# Formation energy and mean nearest-neighbour distance of crystals of space group R3m

Listed below are 8 crystals of space group R3m together with their formation energy and mean nearest-neighbour distance, as obtained from calculations with LDA in SIESTA 5.4.2.

```
crystal     formation energy (eV/atom)  mean nearest-neighbour distance (Å)
SiGe                             0.017                                 2.38
Si5Sn3                           0.130                                 2.43
Si3Ge3Sn2                        0.096                                 2.45
ZnFeTe2                          0.264                                 2.54
GaInTe2                         -0.280                                 2.67
ScGe2BiTe5                      -0.422                                 2.88
In3SbTe6                        -0.237                                 2.95
SnPb4Te4Se                      -0.411                                 3.13
```

The formation energy ranges from -0.422 eV/atom for ScGe2BiTe5 to 0.264 eV/atom for ZnFeTe2. In general, the formation energy is lower where the mean nearest-neighbour distance is larger. A counterexample is provided by ZnFeTe2 and SiGe. The former has the larger mean nearest-neighbour distance, 2.54 Å as opposed to 2.38 Å, but the higher formation energy, 0.264 eV/atom as opposed to 0.017 eV/atom. Separating out the 5 crystals that contain tellurium gives a mean formation energy of -0.217 eV/atom for this subset and 0.081 eV/atom for the others.